**Computed volume per atom and density, crystals that contain sulfur**

Scope: 12 crystals that contain sulfur. Quantities: volume per atom and density. Method: PBE, run in VASP. No calculation is needed for the mean atomic mass, which follows from the formula.

\begin{tabular}{lrrrr}
\hline
crystal & structure & mean atomic mass (u) & volume per atom (Å³) & density (g/cm³) \\
\hline
Bi3S & Fm-3m & 165 & 27.5 & 10.0 \\
W4HS8 & Cm & 76 & 20.2 & 6.3 \\
In2Te2S & P-3m1 & 103 & 31.0 & 5.5 \\
Zr2SeS2 & P6/mmm & 65 & 25.6 & 4.2 \\
CuS3 & Cu3Au type & 40 & 15.8 & 4.2 \\
ScHfS3 & P4mm & 64 & 25.4 & 4.2 \\
Ti3S2 & R32 & 42 & 16.6 & 4.2 \\
Ga2SeS3 & P4mm & 52 & 22.1 & 3.9 \\
Li4HgS3 & P3m1 & 41 & 17.9 & 3.8 \\
InBS3 & P4/mmm & 44 & 25.5 & 2.9 \\
Mg3BeS & Pm-3m & 23 & 21.8 & 1.7 \\
Be6S & Im-3m & 12 & 14.3 & 1.4 \\
\hline
\end{tabular}

Bi3S has the highest density in the table, 10.0 g/cm³, and Be6S the lowest, 1.4 g/cm³. As a rule, the mean atomic mass is higher for the crystals whose density is higher. The tendency does not hold for CuS3 and InBS3. Although CuS3 has the higher density, 4.2 g/cm³ against 2.9 g/cm³, its mean atomic mass of 40 u is lower than the 44 u of InBS3. The heavier atoms of InBS3 would raise its density. Its volume per atom of 25.5 Å³, against 15.8 Å³ for CuS3, lowers it by more. Density being mean atomic mass divided by volume per atom, InBS3 ends up the less dense crystal. Likewise, Ti3S2 and Ga2SeS3 do not follow the tendency: although the density of Ti3S2 (4.2 g/cm³) is higher than that of Ga2SeS3 (3.9 g/cm³), the mean atomic mass of Ti3S2 (42 u) is lower than that of Ga2SeS3 (52 u). Volume per atom: 22.1 Å³ for Ga2SeS3, 16.6 Å³ for Ti3S2. This explains why Ga2SeS3 is less dense than Ti3S2 despite its heavier atoms, as density equals mean atomic mass over volume per atom.